Calculations with HSE06 in the unnamed plane-wave code supply the maximum gap near the Fermi level, change in volume per atom and distance to the site's neighbours of the 19 point defects in crystals that contain nitrogen shown below.

| crystal | crystal structure | defect | max. gap near the Fermi level (eV) | change in volume (%) | mean distance to neighbours (Å) |
|---|---|---|---|---|---|
| CuBC4N4 | P-43m | As-doped, cell of 40 atoms | 4.020 | 3.5 | 1.635 |
| Mg3BN3 | P6_3/mmc | Ga-doped, cell of 56 atoms | 2.349 | 1.5 | 1.729 |
| BN | wurtzite | Fe-doped, cell of 72 atoms | 2.966 | 2.5 | 1.812 |
| SiN2 | Pa-3 | B-doped, cell of 48 atoms | 6.289 | -1.0 | 1.845 |
| MgGeN2 | Pna2_1 | Ga-doped, cell of 32 atoms | 3.048 | 0.9 | 1.933 |
| InN | wurtzite | Ru-doped, cell of 48 atoms | 0.771 | -0.4 | 1.963 |
| GeN2 | Pa-3 | 6.25% F | 3.554 | 1.9 | 2.016 |
| Si3N4 | P6_3/m | 4.17% Pb | 4.265 | 2.5 | 2.042 |
| Al6C3N2 | R-3m | Zn-doped, cell of 44 atoms | 0.785 | 0.6 | 2.094 |
| MgSiN2 | Pna2_1 | Mn-doped, cell of 32 atoms | 4.602 | 0.4 | 2.119 |
| CuPN2 | I-42d | Cl-doped, cell of 32 atoms | 1.914 | 6.1 | 2.160 |
| Zn3N2 | Ia-3 | O-doped, cell of 40 atoms | 0.627 | 1.1 | 2.214 |
| Zn2PN3 | Cmc2_1 | 6.25% Hg | 3.688 | 1.5 | 2.232 |
| Ge2N2O | Cmc2_1 | 4.17% P | 4.070 | 1.2 | 2.234 |
| Mg2PN3 | Cmc2_1 | In-doped, cell of 48 atoms | 2.782 | 1.9 | 2.312 |
| TaNO | P2_1/c | 4.17% P | 2.291 | 1.8 | 2.361 |
| ScN | rock salt | Cd-doped, cell of 54 atoms | 1.125 | 0.6 | 2.366 |
| AlN | wurtzite | Cl-doped, cell of 72 atoms | 5.087 | 2.4 | 2.386 |
| YN | rock salt | As-doped, cell of 54 atoms | 0.811 | 2.4 | 2.632 |

The values of the maximum gap near the Fermi level and those of the distance to the site's neighbours vary independently of one another, as far as this table shows. The 3 crystals that contain boron have a mean distance to the site's neighbours of 1.725 Å, while the remaining crystals have a mean of 2.182 Å. With respect to maximum gap near the Fermi level, As-doped CuBC4N4 and Ge2N2O with 4.17% P are almost alike, at 4.020 eV and 4.070 eV. With respect to distance to the site's neighbours, they are not: 1.635 Å against 2.234 Å. Of the crystals in the table, As-doped YN has the largest distance to the site's neighbours, at 2.632 Å, and As-doped CuBC4N4 the smallest, at 1.635 Å.